Here is a table of 7 crystals of space group R3m that contain sulfur with their density, band gap and volume per atom, all calculated with r2SCAN in VASP 6.6.1.

```
crystal     density (g/cm³)  band gap (eV)  volume per atom (Å³)
HgPbS2                7.133            1.2                27.464
Cd5SeS4               4.891            1.2                26.117
CdPbTeS               7.311            0.5                27.213
MgAlGaS4              2.903            0.5                20.366
Hg5Te4S               7.633            0.0                33.622
NbRe3Te4S4            7.956            0.0                22.441
Hg2TeS                7.571            0.0                30.751
```

Crystals with a higher density tend to have a smaller band gap, though this is a tendency rather than a strict rule. An example that does not fit is HgPbS2 against MgAlGaS4: 7.133 g/cm³ against 2.903 g/cm³ in density, but 1.2 eV against 0.5 eV in band gap, so the band gap of HgPbS2 is larger. Averaged over the 4 entries that contain tellurium, the density is 7.618 g/cm³, compared with 4.976 g/cm³ for the remaining ones. The density is highest for NbRe3Te4S4, with 7.956 g/cm³, and lowest for MgAlGaS4, with 2.903 g/cm³.